### Maximum atomic spin moments across crystals of space group P2

The table below collects the maximum atomic spin moments for 7 crystals of space group P2, computed with PBEsol in GPAW. One column doesn't come from the calculations at all. The mean atomic mass follows directly from each formula.

```
crystal,mean atomic mass (u),max. spin moment of an atom (μB)
HfTi2VO8,37.8,0.874
HfTi2NbO8,41.3,0.206
ZrHfTiMoO8,45.1,1.405
FeNiW2O8,50.9,3.624
Hf2TiNbO8,52.1,0.368
Hf2TiRuO8,52.8,1.352
MnCoAs2P2,54.3,0.587
```

Sorting these crystals by mean atomic mass tells us nothing clear about their maximum atomic spin moment.